A survey of crystals of three elements by calculated Young's modulus, bulk modulus and elastic constant C33

The table below collects the calculated Young's modulus, bulk modulus and elastic constant C33 of 14 crystals of three elements, obtained with PET-OMat-S+D3(BJ) in UPET.

```
crystal,structure,Young's modulus (GPa),bulk modulus (GPa),C33 (GPa)
SnPbBr6,R3,15,12.3,19.2
BaPb2P2,P-3m1,27,38.0,48.5
Zn3CdCl8,R-3m,29,24.3,24.8
Zn2BrCl3,P3m1,31,25.9,27.8
ZnSnS3,P3m1,40,23.7,33.1
GaInSe2,P-6m2,41,29.6,39.9
NiICl,R3m,59,46.0,83.5
Ga2InSb3,P6_3mc,60,45.4,96.2
In6As5N,P31m,67,59.8,117.2
In5AsP4,I-4,77,61.7,87.0
Al4GaAs5,R3m,101,72.0,141.8
Al2AsP,P3m1,108,79.9,164.4
NbGaC2,P6_3mc,135,155.2,247.1
Si3GeC4,P3m1,412,208.2,518.4
```

At the top of the range in bulk modulus stands Si3GeC4 with 208.2 GPa, while SnPbBr6, with 12.3 GPa, sits at the bottom. Broadly, the bulk modulus and the elastic constant C33 move in the same direction: the higher the one, the higher the other, with some exceptions. One exception is Zn3CdCl8: its bulk modulus is higher than that of ZnSnS3 (24.3 GPa against 23.7 GPa), yet its elastic constant C33, 24.8 GPa, is lower than that of ZnSnS3, 33.1 GPa.